Calculated gap between filled and empty levels and maximum atomic spin moment of point defects in crystals that contain oxygen

Each row gives the calculated gap between filled and empty levels and maximum atomic spin moment of one of 8 point defects in crystals that contain oxygen (PBEsol, VASP). The geometries come from an earlier relaxation with r2SCAN.

```
crystal    crystal structure                                             defect  gap between filled and empty levels (eV)  max. spin moment of an atom (μB)
MgCdC2O6                 R-3                         Li-doped, cell of 40 atoms                                     0.000                              0.05
NaTi2BiO6                 R3  Na-on-Ti antisite (6-fold site), cell of 30 atoms                                     0.000                              0.26
KBe2BO3F2                R32                         Cl-doped, cell of 36 atoms                                     1.442                              0.28
Y2Si2O7               P2_1/m                         Ba-doped, cell of 44 atoms                                     0.304                              0.32
ZrTiPb2O6               P4mm                         In-doped, cell of 30 atoms                                     0.311                              0.38
MgO                 wurtzite                       Mg vacancy, cell of 47 atoms                                     0.000                              0.39
SrTiO3      cubic perovskite                   O interstitial, cell of 41 atoms                                     1.221                              0.99
WMoO6                   P4/n                       Mo vacancy, cell of 31 atoms                                     0.000                              1.33
```

Here maximum atomic spin moment and gap between filled and empty levels vary without a clear connection.